Films that contain magnesium: ionisation energy and minimum direct gap

The table below lists the ionisation energy and minimum direct gap of 6 films that contain magnesium, all calculated with LDA in SIESTA. We take the structures as relaxed with PBE and do not relax them again.

| crystal | crystal structure | film | ionisation energy (eV) | minimum direct gap (eV) |
|---|---|---|---|---|
| Mg3PN(100) | Pnma | 11.8 Å | 3.3 | 1.276 |
| MgAl2N2(11-20) | R-3m | 9.1 Å | 4.1 | 1.043 |
| MgSnAs2(110) | I-42d | 4.3 Å | 5.6 | 1.214 |
| MgZn4S5(11-20) | R3m | 3.9 Å | 6.3 | 3.156 |
| MgCO3(110) | Pnma | 4.7 Å | 6.8 | 3.942 |
| SrMgF4(010) | Cmc2_1 | 14.7 Å | 8.0 | 6.087 |

Where the ionisation energy is higher, the minimum direct gap tends to be larger too. With an ionisation energy of 4.1 eV, MgAl2N2(11-20) outranks Mg3PN(100) at 3.3 eV. Its minimum direct gap, however, comes out smaller: 1.043 eV for MgAl2N2(11-20) against 1.276 eV for Mg3PN(100). The largest minimum direct gap belongs to SrMgF4(010) (6.087 eV) and the smallest to MgAl2N2(11-20) (1.043 eV).